Table of Fermi velocity and density of states near the Fermi level for crystals of the WC type

The values below are calculated, not measured. They give the Fermi velocity and density of states near the Fermi level of 13 crystals of the WC type, from LDA runs in FLEUR MaX-R8.1. The crystal structures were relaxed beforehand with PBEsol. Note one point about the mean atomic mass. It is taken from the formula, not calculated.

<table>
<tr><th>crystal</th><th>mean atomic mass (u)</th><th>mean Fermi velocity (×10⁵ m/s)</th><th>DOS within 0.2 eV of the Fermi level (states/eV per atom)</th></tr>
<tr><td>TiCo</td><td>53.4</td><td>2.253</td><td>1.3</td></tr>
<tr><td>WC</td><td>97.9</td><td>5.349</td><td>0.1</td></tr>
<tr><td>PtMo</td><td>145.5</td><td>5.716</td><td>0.8</td></tr>
<tr><td>FeCo</td><td>57.4</td><td>2.598</td><td>1.7</td></tr>
<tr><td>RuW</td><td>142.5</td><td>5.182</td><td>0.8</td></tr>
<tr><td>AlPt</td><td>111.0</td><td>9.434</td><td>0.3</td></tr>
<tr><td>AlNi</td><td>42.8</td><td>6.346</td><td>0.4</td></tr>
<tr><td>NbAs</td><td>83.9</td><td>3.315</td><td>0.2</td></tr>
<tr><td>WGe</td><td>128.2</td><td>4.921</td><td>0.3</td></tr>
<tr><td>WN</td><td>98.9</td><td>7.216</td><td>0.5</td></tr>
<tr><td>AlRu</td><td>64.0</td><td>6.131</td><td>0.5</td></tr>
<tr><td>WSi</td><td>106.0</td><td>4.905</td><td>0.3</td></tr>
<tr><td>SnSb</td><td>120.2</td><td>11.793</td><td>0.5</td></tr>
</table>

FeCo has the highest density of states near the Fermi level in the table, 1.7 states/eV per atom. WC has the lowest, 0.1 states/eV per atom. Knowing the density of states near the Fermi level of a crystal here does not tell us much about its Fermi velocity.